Below are minimum direct gap, electron affinity and ionisation energy of 7 films that contain carbon. All values were calculated with HSE06 using VASP 6.6.1. Geometry relaxation was done separately, with r2SCAN.

| crystal | crystal structure | film | minimum direct gap (eV) | electron affinity (eV) | ionisation energy (eV) |
|---|---|---|---|---|---|
| YCN(010) | C2/m | 7.4 Å | 1.14 | 2.243 | 3.29 |
| Mg2C(110) | antifluorite | 11.5 Å | 1.18 | 3.118 | 4.30 |
| TiSiC2(11-20) | P3m1 | 4.9 Å | 1.27 | 3.374 | 4.56 |
| SiC(10-10) | wurtzite | 16.0 Å, H-capped | 3.94 | 2.049 | 5.53 |
| CdCN2(10-10) | R-3m | 6.1 Å | 1.62 | 4.284 | 5.90 |
| RbSrCO3F(11-20) | P-6m2 | 13.2 Å | 5.13 | 1.421 | 6.55 |
| CaC2(001) | I4/mmm | 9.5 Å | 3.15 | 3.863 | 7.01 |

CaC2(001) has the highest ionisation energy in the table, 7.01 eV, and YCN(010) the lowest, 3.29 eV. As a rule, the entries with larger minimum direct gaps also show higher ionisation energies. Counterexample: SiC(10-10), minimum direct gap 3.94 eV, ionisation energy 5.53 eV, against CdCN2(10-10), minimum direct gap 1.62 eV, ionisation energy 5.90 eV. The minimum direct gap is larger for SiC(10-10), the ionisation energy lower.